### Calculated change in volume per atom and maximum gap near the Fermi level for point defects in crystals that contain barium

Here 12 point defects in crystals that contain barium appear with their change in volume per atom and maximum gap near the Fermi level, each computed with r2SCAN using VASP 6.6.1.

| crystal | crystal structure | defect | change in volume (%) | max. gap near the Fermi level (eV) |
|---|---|---|---|---|
| BaTe2 | I4/mcm | 12.5% Cs | 2.048 | 0.83 |
| Ba2HfTiO6 | Fm-3m | Ga-doped, cell of 40 atoms | -1.079 | 2.94 |
| BaIF | P4/nmm | 25% S | -1.947 | 3.13 |
| Ba2SrSn3O9 | P-3m1 | N-doped, cell of 30 atoms | 0.766 | 0.74 |
| BaHfN2 | P4/nmm | P-doped, cell of 32 atoms | 3.493 | 1.49 |
| K2BaMgP2O8 | P-3m1 | Bi-doped, cell of 42 atoms | 5.015 | 3.51 |
| BaCdSbF | P4/nmm | 25% Si | -2.281 | 0.53 |
| BaO | rock salt | N-doped, cell of 32 atoms | 0.454 | 1.51 |
| BaH2 | Pnma | Sr-doped, cell of 24 atoms | -2.490 | 3.25 |
| BaMg2Bi2 | P-3m1 | Te-doped, cell of 30 atoms | 0.129 | 1.10 |
| BaAgAs | P6_3/mmc | Se-doped, cell of 24 atoms | 0.620 | 0.26 |
| BaZnSO | Cmcm | 12.5% In | 2.247 | 2.14 |

Knowing the maximum gap near the Fermi level tells us little about the change in volume per atom here. The maximum gap near the Fermi level ranges from 0.26 eV for Se-doped BaAgAs to 3.51 eV for Bi-doped K2BaMgP2O8.